Table of work function, mean nearest-neighbour distance and density of states near the Fermi level for films that contain ruthenium

For 11 films that contain ruthenium, work function, mean nearest-neighbour distance and density of states near the Fermi level as calculated with PBEsol using VASP.

| crystal | crystal structure | film | work function (eV) | mean nearest-neighbour distance (Å) | DOS within 0.2 eV of the Fermi level (states/eV per atom) |
|---|---|---|---|---|---|
| CuRu(001) | – | 7 Å, Ru at the surface | 5.38 | 2.53 | 1.12 |
| Co3IrRu(110) | I4mm | 3.7 Å | 5.06 | 2.36 | 1.53 |
| PtRu(100) | Pmn2_1 | 6.8 Å | 5.01 | 2.56 | 1.48 |
| Fe2PdRu(110) | P4/mmm | 4.2 Å | 4.82 | 2.49 | 1.53 |
| AlRu(110) | CsCl type | 12.7 Å | 4.80 | 2.57 | 0.92 |
| NbAl2Ru3(010) | Cmmm | 12.7 Å | 4.72 | 2.60 | 0.46 |
| RuGe2(111) | – | 14 Å, Ge at the surface | 4.68 | 2.49 | 0.65 |
| RuAsN(100) | Pmn2_1 | 7.1 Å | 4.47 | 1.94 | 0.55 |
| Ru2SiC(100) | P2_1 | 8.8 Å | 4.41 | 2.07 | 0.52 |
| ZrRu(110) | – | 11 Å, Ru at the surface | 4.25 | 2.74 | 0.68 |
| Li2RuSb2(010) | Cmcm | 14.0 Å | 3.90 | 2.73 | 0.43 |

Density of states near the Fermi level and work function tend to rise together in this table. Against the trend, ZrRu(110) has a higher density of states near the Fermi level than NbAl2Ru3(010), 0.68 states/eV per atom against 0.46 states/eV per atom, while its work function of 4.25 eV is smaller than the 4.72 eV of NbAl2Ru3(010). The same holds for Fe2PdRu(110) against CuRu(001), where the density of states near the Fermi level is higher for Fe2PdRu(110) (1.53 states/eV per atom against 1.12 states/eV per atom) while the work function is smaller (4.82 eV against 5.38 eV). The largest work function belongs to CuRu(001) at 5.38 eV, the smallest work function to Li2RuSb2(010) at 3.90 eV.